**Calculated formation energy, density of states near the Fermi level and lattice parameter b of crystals of space group P2/m that contain tin**

In this section we turn to 13 crystals of space group P2/m that contain tin, whose formation energy, density of states near the Fermi level and lattice parameter b were calculated with LDA using SIESTA 5.4.2 and are set out in the table below. The mean atomic mass in the table is not a result of the calculations but follows directly from the chemical formula.

| crystal | formation energy (eV/atom) | DOS within 0.2 eV of the Fermi level (states/eV per atom) | b (Å) | mean atomic mass (u) |
|---|---|---|---|---|
| Au3PtSn4 | -0.21 | 0.344 | 4.236 | 157.60 |
| TiSnSe4 | -0.72 | 0.310 | 3.636 | 80.41 |
| MoSnSe4 | -0.35 | 0.522 | 3.527 | 88.42 |
| Cu3PtSn4 | -0.12 | 0.324 | 4.138 | 107.57 |
| TaSnSe4 | -0.55 | 0.439 | 3.633 | 102.59 |
| ZrSnSe4 | -0.83 | 0.264 | 3.765 | 87.64 |
| Ag3PtSn4 | -0.10 | 0.360 | 4.248 | 124.19 |
| NbSnSe2S2 | -0.71 | 0.461 | 3.590 | 72.28 |
| ZrSnTe4 | -0.47 | 0.484 | 3.893 | 120.06 |
| Au3SnSb | 0.06 | 0.318 | 4.709 | 166.28 |
| TaSnS4 | -0.89 | 0.395 | 3.488 | 71.32 |
| Li3PtSn4 | -0.28 | 0.373 | 4.534 | 86.34 |
| WSnSe4 | -0.28 | 0.380 | 3.544 | 103.07 |

Comparing the formation energy with the lattice parameter b, one finds that the two mostly rise together, a higher formation energy going with a larger lattice parameter b in most of the table. A departure from this tendency is seen for MoSnSe4 and ZrSnSe4. Of the two, MoSnSe4 has the higher formation energy, -0.35 eV/atom compared with -0.83 eV/atom, whereas its lattice parameter b, 3.527 Å, is smaller than the 3.765 Å of ZrSnSe4.